Computed volume per atom, density and effective electron mass for crystals of space group C2/c

We calculated the volume per atom, density and effective electron mass of 7 crystals of space group C2/c with r2SCAN+D3(BJ), using VASP 6.6.1, and collected the results in this table.

```
crystal   volume per atom (Å³)  density (g/cm³)  electron mass (mₑ)
TiBr4                     29.2             4.17                 4.3
FeC5O5                    14.8             2.00                 3.7
H4C4NO                     8.8             1.55                 2.1
HgH3CSO3                  12.2             4.46                 0.6
OsO4                      15.1             5.59                 2.3
RuO4                      14.5             3.77                 2.4
FeO4                      12.7             3.14                 1.9
```

The volume per atom and the effective electron mass mostly move together, so a larger volume per atom usually means a larger effective electron mass. HgH3CSO3 and H4C4NO go against the trend. With 12.2 Å³ against 8.8 Å³, HgH3CSO3 has the larger volume per atom, yet its effective electron mass of 0.6 mₑ is smaller than the 2.1 mₑ of H4C4NO.